Band gap, energy above the bulk and layer spacing across sheets that contain bismuth

The table below lists the calculated band gap, energy above the bulk and layer spacing of 7 sheets that contain bismuth. All values were obtained with PBE+D3(BJ) in GPAW.

| crystal | form | band gap (eV) | energy above the bulk (J/m²) | layer spacing (Å) |
|---|---|---|---|---|
| NbBiC2 | 2 layers | 0.00 | 0.6 | 7.1877 |
| InBi2SbS6 | 2 layers | 1.00 | 0.4 | 8.8440 |
| TaBiSe4 | 2 layers | 0.00 | 0.5 | 6.2288 |
| BiTeCl | 3 layers | 0.27 | 0.4 | 6.2699 |
| Cu3Bi2 | 3 layers | 0.00 | 0.9 | 7.2551 |
| PdBi2 | 4 layers | 0.00 | 1.1 | 6.4493 |
| NbBiSe2S2 | 2 layers | 0.18 | 0.4 | 5.7512 |

The table points to an inverse tendency: the band gap mostly declines as the energy above the bulk grows.